For 15 crystals of space group Pmn2_1 we have calculated the densities of states near the Fermi level with WC, using FLEUR, and the results are collected in the following table. The structures used here are not relaxed with the present method but had been relaxed earlier with PBEsol. Unlike the other columns, the mean atomic mass is not calculated but follows from the formula alone.

| crystal | mean atomic mass (u) | DOS within 0.2 eV of the Fermi level (states/eV per atom) |
|---|---|---|
| TiPtSi2 | 74.78 | 0.43 |
| InCuAgSn | 101.24 | 0.36 |
| GaNi2Sb | 77.22 | 0.32 |
| ZrNiSi2 | 51.52 | 0.28 |
| CoNiSi2 | 43.45 | 0.33 |
| NiPdSi2 | 55.32 | 0.29 |
| TaNiSiGe | 85.09 | 0.67 |
| GaPt2Sb | 145.41 | 0.26 |
| HfNiSiGe | 84.47 | 0.32 |
| AlCuSe2 | 62.12 | 0.02 |
| PtIrSi2 | 110.87 | 0.13 |
| CuAg2Sb | 100.26 | 0.24 |
| NiPtSi2 | 77.49 | 0.27 |
| VNiAs2 | 64.87 | 0.64 |
| TiNiSi2 | 40.68 | 0.36 |

In this set of crystals, knowing the density of states near the Fermi level tells us little about the mean atomic mass. The two show no clear connection.